### Density of states near the Fermi level, degree of spin polarisation near the Fermi level and maximum atomic spin moment of crystals of three elements

This table gives calculated values of density of states near the Fermi level, degree of spin polarisation near the Fermi level and maximum atomic spin moment for 16 crystals of three elements. The calculations were done with PBE in GPAW. Only the mean atomic mass column was not calculated in this way: it is taken from the formula.

```
crystal    structure  DOS within 0.2 eV of the Fermi level (states/eV per atom)  degree of spin polarisation (%)  mean atomic mass (u)  max. spin moment of an atom (μB)
VSnH3           Cmcm                                                        0.4                             40.0                    35                              1.34
Al2CoNi       I4/mmm                                                        0.6                             14.9                    43                              0.54
BeFeNi2       P4/mmm                                                        0.5                             21.3                    46                              2.58
AlFeNi2       P4/mmm                                                        0.8                             51.3                    50                              2.74
Mn3AsC         Pm-3m                                                        0.8                             18.7                    50                              1.01
Mn2AsP        Pmc2_1                                                        0.5                             52.5                    54                              1.67
Mn2FeCo       P4/mmm                                                        1.0                             80.0                    56                              2.71
ScFeGe         P-62m                                                        1.0                             50.0                    58                              1.95
AlCoAg           R3m                                                        0.7                             44.4                    65                              1.25
TiNb3Co4      P4/mmm                                                        0.9                             44.0                    70                              1.31
Mn3Ni3Sn2         Pm                                                        0.7                              2.7                    72                              3.21
Mn6GePb       P4/mmm                                                        1.0                             23.4                    76                              2.33
CeZnCu          Imm2                                                        2.1                             57.0                    90                              0.45
Co2IrRu       P4/mmm                                                        1.3                              6.3                   103                              0.89
CoPdPt          P3m1                                                        1.1                             66.0                   120                              2.02
Fe2Pd3Pt3       P4mm                                                        1.0                             39.4                   127                              3.23
```

Sorting the table by mean atomic mass does not put the maximum atomic spin moment into any recognisable order.